# Calculated formation energy and lattice parameter a for crystals of space group Im-3m

We calculated the formation energy and lattice parameter a of 8 crystals of space group Im-3m with r2SCAN, using the unnamed plane-wave code, and list them in the table.

| crystal | formation energy (eV/atom) | a (Å) |
|---|---|---|
| Sc4AlCu3 | −0.32 | 6.5650 |
| MnNi4Ge3 | −0.13 | 5.8040 |
| TiW7 | −0.06 | 6.3279 |
| Li4MgHg3 | −0.30 | 6.5883 |
| TiNi4Ge3 | −0.20 | 5.8491 |
| K4Br3Cl | −2.06 | 7.8592 |
| Ta4Al3Ru | −0.01 | 6.3778 |
| Na3W4O12 | −2.32 | 7.7086 |

The lattice parameter a and the formation energy largely run against each other: a larger lattice parameter a usually comes with a lower formation energy. Not every pair fits, however. Compared with MnNi4Ge3, Ta4Al3Ru has the larger lattice parameter a, 6.3778 Å against 5.8040 Å, and still its formation energy of −0.01 eV/atom is higher than the −0.13 eV/atom of MnNi4Ge3.